Results for films with (010) faces: ionisation energy, minimum direct gap and electron affinity

Values of ionisation energy, minimum direct gap and electron affinity for 12 films with (010) faces are given below. They were calculated with VASP at the PBE level. All structures had first been relaxed using PBEsol.

```
crystal             crystal structure              film  ionisation energy (eV)  minimum direct gap (eV)  electron affinity (eV)
Pb2TeS(010)                      C2/m             4.4 Å                    4.77                     1.62                     3.3
SiGe(010)                        Ama2  16.6 Å, H-capped                    4.59                     0.79                     3.8
Ge3Sn2Te3Se2(010)                  Cm             6.3 Å                    4.43                     0.27                     4.2
Ge4SnTe5(010)                      Cm             8.4 Å                    4.50                     0.68                     4.0
HfO2(010)                      P2_1/c             7.8 Å                    3.72                     1.83                     1.9
CaF2(010)                        Pnma             3.6 Å                    9.23                     7.69                     1.6
CdHg2Te3(010)                    Imm2            20.7 Å                    4.96                     0.37                     4.6
Ge3Sn3Te3SeS2(010)                 Cm            18.6 Å                    4.53                     0.53                     4.0
GeSnTeSe(010)                      Cm             4.2 Å                    4.49                     0.74                     3.8
AlGa2Sb2As(010)                  Imm2             8.5 Å                    4.64                     0.80                     4.0
AlIn2SbP2(010)                   Imm2            10.6 Å                    4.61                     0.65                     4.2
GaInS3(010)                        Cc            13.3 Å                    5.95                     1.59                     4.4
```

CdHg2Te3(010) has the largest electron affinity in the table, at 4.6 eV. CaF2(010) has the smallest, at 1.6 eV. Where the minimum direct gap is larger, the electron affinity is mostly smaller. GaInS3(010) and Ge4SnTe5(010) go against this tendency. GaInS3(010) has the larger minimum direct gap of the two (1.59 eV against 0.68 eV). Yet its electron affinity is larger: 4.4 eV against 4.0 eV.